Using FLEUR MaX-R8.1 with WC, we computed the maximum atomic spin moment, degree of spin polarisation near the Fermi level and density of states near the Fermi level of 11 crystals that contain cobalt. The table gives the values. The structures used here had been relaxed beforehand with LDA.

| crystal | structure | max. spin moment of an atom (μB) | degree of spin polarisation (%) | DOS within 0.2 eV of the Fermi level (states/eV per atom) |
|---|---|---|---|---|
| In2CoNi | P4/mmm | 0.57 | 3.4 | 0.55 |
| Fe3Co | R-3m | 2.30 | 4.3 | 0.90 |
| Fe3Co3Si2 | R3m | 2.62 | 18.4 | 0.55 |
| Fe2CoNiB2 | Fmm2 | 1.44 | 26.2 | 1.05 |
| Fe7Co | Im-3m | 2.27 | 31.8 | 0.89 |
| MnCoAgSn | F-43m | 3.40 | 38.0 | 0.80 |
| Fe2CoNi | P4/mmm | 1.95 | 39.9 | 1.41 |
| CoRh | Cmmm | 1.88 | 42.8 | 1.58 |
| Co3Ni3Pt2 | P4mm | 1.75 | 51.2 | 1.14 |
| Al2Co2Ni | P3m1 | 1.15 | 55.6 | 1.21 |
| Co5NiPd2 | P3m1 | 1.78 | 56.7 | 0.94 |

In most cases, the crystals with the higher density of states near the Fermi level also showed the higher degree of spin polarisation near the Fermi level. Comparing Fe2CoNi with Co5NiPd2 gave an exception. Fe2CoNi had a higher density of states near the Fermi level, 1.41 states/eV per atom against 0.94 states/eV per atom, and still a degree of spin polarisation near the Fermi level that was lower, 39.9 % against 56.7 %.

The trend also failed for Fe3Co and MnCoAgSn. Although Fe3Co had a higher density of states near the Fermi level than MnCoAgSn (0.90 states/eV per atom vs. 0.80 states/eV per atom), the degree of spin polarisation near the Fermi level of Fe3Co (4.3 %) was lower than that of MnCoAgSn (38.0 %). At the top of the range for degree of spin polarisation near the Fermi level was Co5NiPd2 with 56.7 %. At the bottom was In2CoNi with 3.4 %.